The table below lists the mean nearest-neighbour distance and formation energy of 14 crystals that contain rhenium, calculated with r2SCAN+rVV10 in the unnamed code. The mean atomic mass in the table was taken from the formula, not calculated.

| crystal | structure | mean nearest-neighbour distance (Å) | mean atomic mass (u) | formation energy (eV/atom) |
|---|---|---|---|---|
| Re3WO12 | Pmm2 | 1.795 | 58.4 | -1.7779 |
| CrReS6 | P4/m | 2.156 | 53.8 | -0.2543 |
| ReWS6 | P4/m | 2.213 | 70.3 | -0.3024 |
| Cu2ReCl6 | R-3 | 2.240 | 58.4 | -0.7947 |
| Ag2ReCl6 | R-3 | 2.405 | 68.3 | -0.8253 |
| TaReS4 | P-6m2 | 2.424 | 82.6 | -0.8681 |
| ReWTeS3 | P2_1/m | 2.435 | 99.0 | -0.5215 |
| Re4Te3Se3S2 | P3m1 | 2.516 | 119.1 | -0.0514 |
| ReW3Te4Se4 | P3m1 | 2.596 | 130.3 | -0.2227 |
| CoRe3 | P6_3/mmc | 2.653 | 154.4 | -0.0119 |
| Pt2Re2Te7Se | P3m1 | 2.673 | 144.6 | 0.0250 |
| Re2W2Te7Se | P3m1 | 2.676 | 142.7 | 0.0225 |
| ReMo3Te8 | Pmm2 | 2.701 | 124.6 | -0.1893 |
| Ta2Re2Te7Se | P3m1 | 2.711 | 142.2 | -0.1411 |

The highest formation energy in the table was found for Pt2Re2Te7Se, at 0.0250 eV/atom. The lowest formation energy was that of Re3WO12, at -1.7779 eV/atom. There was a general trend in the table for the mean atomic mass to be higher when the formation energy was higher. An exception to this was found in CrReS6 compared with TaReS4: -0.2543 eV/atom against -0.8681 eV/atom for the formation energy, which is higher for CrReS6, but 53.8 u against 82.6 u for the mean atomic mass, which is lower for CrReS6. We split the table into the 5 crystals that contain selenium and the rest. Their mean formation energies were -0.0735 eV/atom and -0.6162 eV/atom.